# Table of band gaps: crystals of three elements

I computed the band gaps for 6 crystals of three elements with PBE, using GPAW 26.7.0, and collect the results in the following table. The geometries come from a prior relaxation with PBEsol. I obtained the mean atomic mass from the formula of each crystal, not from the calculations.

| crystal | band gap (eV) | mean atomic mass (u) |
|---|---|---|
| BeHg3S4 (P-43m) | 0.5 | 92 |
| TaCuS3 (Pnma) | 0.4 | 68 |
| MgZnO2 (R3m) | 1.7 | 30 |
| ZrTi3O8 (Pmmm) | 1.9 | 30 |
| ScAl2N3 (P-3m1) | 1.1 | 23 |
| NaBF4 (Cmcm) | 8.0 | 18 |

The mean atomic mass and the band gap tend to move in opposite directions: where the mean atomic mass is higher, the band gap is mostly smaller. The tendency does not hold for ZrTi3O8 and ScAl2N3: although the mean atomic mass of ZrTi3O8 (30 u) is higher than that of ScAl2N3 (23 u), the band gap of ZrTi3O8 (1.9 eV) is larger than that of ScAl2N3 (1.1 eV). The band gap is largest for NaBF4, with 8.0 eV, and smallest for TaCuS3, with 0.4 eV.